Density of states near the Fermi level, density and maximum atomic spin moment in crystals of three elements, computed values

The table lists density of states near the Fermi level, density and maximum atomic spin moment for 7 crystals of three elements, all calculated at the PBE level with VASP 6.6.1.

| crystal | structure | DOS within 0.2 eV of the Fermi level (states/eV per atom) | density (g/cm³) | max. spin moment of an atom (μB) |
|---|---|---|---|---|
| ZrCoF6 | Fm-3m | 0.902 | 3.3 | 2.72 |
| Mn3Al3Co2 | P-6m2 | 0.716 | 5.6 | 3.13 |
| TiAl3Co4 | Im-3m | 0.542 | 6.3 | 0.23 |
| PrCo2Si2 | I4/mmm | 1.462 | 6.8 | 1.85 |
| Co2SiGe | Pmma | 1.171 | 7.4 | 0.59 |
| In3Co2Ni | P-3m1 | 0.504 | 9.3 | 0.85 |
| LaOs3Pb2 | P6/mmm | 1.288 | 14.5 | 0.11 |

A higher density tends to come with a smaller maximum atomic spin moment in this set. Compare In3Co2Ni with TiAl3Co4. The density of In3Co2Ni is 9.3 g/cm³, that of TiAl3Co4 6.3 g/cm³, and yet the maximum atomic spin moment of In3Co2Ni (0.85 μB) is larger than that of TiAl3Co4 (0.23 μB). Usually PBE overestimates volumes a little, so the densities are a little low.